Listing of effective hole mass and band gap for crystals that contain magnesium

Runs with LDA in Quantum ESPRESSO give the effective hole mass and band gap of 10 crystals that contain magnesium shown below. Unlike the other values, the mean atomic mass follows directly from the formula.

```
crystal              hole mass (mₑ)  mean atomic mass (u)  band gap (eV)
Mg2CdHg2Te5 (I-4m2)           0.138                120.02            0.5
MgHgS2 (R3m)                  0.243                 72.25            0.6
Mg8SeS7 (P3m1)                0.691                 31.11            2.7
Mg2CdHg2S5 (I-4m2)            0.318                 72.25            0.8
Mg4ZnCdO6 (P2/m)              1.038                 30.92            2.6
Mg6Te2SeS3 (P3m1)             0.478                 48.02            1.3
MgZn4CdS6 (R3m)               0.542                 49.22            1.6
Mg2TeSe (Cm)                  0.520                 63.80            2.0
Mg2CdHg2Se5 (I-4m2)           0.125                 95.71            0.3
MgZn4S5 (R3m)                 0.427                 44.61            2.2
```

The band gap ranges from 0.3 eV for Mg2CdHg2Se5 to 2.7 eV for Mg8SeS7. As a rule, where the mean atomic mass is higher, the band gap is smaller. Exceptions exist, among them Mg2TeSe and Mg6Te2SeS3. The mean atomic mass of Mg2TeSe is higher (63.80 u versus 48.02 u), while its band gap is larger (2.0 eV versus 1.3 eV). Crystals that contain mercury (4 in the table) average 0.6 eV in band gap, against 2.1 eV for the others. The band gap follows no single direction through the series Mg2CdHg2S5 0.8 eV, Mg2CdHg2Se5 0.3 eV, Mg2CdHg2Te5 0.5 eV.

With LDA, calculated band gaps tend to fall below measured values. These calculations do not show whether all of these crystals can be made. Some exist only on paper.